Computed density and volume per atom: crystals that contain gallium

The table lists density and volume per atom for 16 crystals that contain gallium, calculated with PBEsol in VASP.

```
crystal             density (g/cm³)  volume per atom (Å³)
Al6GaInN8 (C2/m)              5.258                   9.1
MnGa4FeO8 (F-43m)             5.772                  10.6
AlGaInN3 (Cmc2_1)             5.707                  12.3
YAlGaInN4 (Cm)                5.404                  13.7
Ga4AsN3 (Cm)                  5.936                  13.8
Ga4N (Pm-3m)                  6.176                  15.7
Ta6AlGa (Pm-3)               14.450                  17.0
Al3Ga2P5 (C2)                 3.066                  20.3
Al5GaP6 (P-4m2)               2.647                  20.4
Al2Ga4AsP5 (Cm)               3.778                  20.6
Na3LiGa4S8 (P-4)              2.884                  22.0
TbGaIn2 (Heusler)             8.052                  23.6
Ga7Sb2As5 (R3m)               5.389                  24.3
GaIn3As2P2 (Pm)               5.114                  25.4
GaAuTeSe (Cc)                 7.356                  26.7
AlGa2InSb2As2 (Pm)            5.184                  27.0
```

The density spans from 2.647 g/cm³ for Al5GaP6 to 14.450 g/cm³ for Ta6AlGa. Across these crystals, the volume per atom says little about the density.

The density in g/cm³ is the mean atomic mass in u, divided by the volume per atom in Å³, times 1.6605. The 4 crystals that contain phosphorus have a mean density of 3.651 g/cm³, the others one of 6.464 g/cm³.